The change in volume per atom, distance to the site's neighbours and density of states near the Fermi level of point defects in crystals that contain palladium

For this exercise, the change in volume per atom, distance to the site's neighbours and density of states near the Fermi level of 15 point defects in crystals that contain palladium were calculated with r2SCAN, using the unnamed plane-wave code, and collected in the table below.

```
crystal      crystal structure                                         defect  change in volume (%)  mean distance to neighbours (Å)  DOS within 0.4 eV of the Fermi level (states/eV per atom)
Pd                         fcc                     Ti-doped, cell of 27 atoms                -0.144                            2.724                                                      1.405
MgPd3               Cu3Au type                                         25% Ce                 3.817                            2.850                                                      0.651
PdSe2                     Pa-3                     Ni-doped, cell of 24 atoms                -1.835                            2.493                                                      0.569
TiPd3                 P6_3/mmc                     Au-doped, cell of 48 atoms                 0.404                            2.784                                                      0.513
Sr2InPd2                  C2/c                                         25% Pb                 0.665                            2.849                                                      0.441
TaPd3                   I4/mmm                     Pt-doped, cell of 36 atoms                 0.090                            2.783                                                      0.366
Au2PdSn3                  R-3c                                       16.7% Ga                -2.869                            2.694                                                      0.347
Cu4Pd                     C2/m                     Ni-doped, cell of 30 atoms                -1.333                            2.530                                                      0.333
Ga3Pd7                    C2/m                                       7.14% In                 1.783                            2.855                                                      0.309
NiPdSiGe                    Pm                     Bi-doped, cell of 32 atoms                 3.056                            2.770                                                      0.305
Ni7PdSi4Ge4                 Pm                                         25% In                 3.031                            2.637                                                      0.281
Pd4SiGe3                P2_1/m                                       6.25% Au                 0.991                            2.786                                                      0.279
Cu3Pd                     R-3m  25% Zn, −1% biaxial strain in the (111) plane                -0.688                            2.557                                                      0.270
Co2PdPtSi4                  Pm                     Ni-doped, cell of 32 atoms                 0.188                            2.523                                                      0.238
In7Pd3                   Im-3m                     Ni-doped, cell of 40 atoms                -0.799                            2.728                                                      0.224
```

At one end of the range stood Ti-doped Pd, with a density of states near the Fermi level of 1.405 states/eV per atom, the highest density of states near the Fermi level in the table. At the other end stood Ni-doped In7Pd3, with 0.224 states/eV per atom. Knowing the density of states near the Fermi level of a crystal in this set did not tell us much about its distance to the site's neighbours.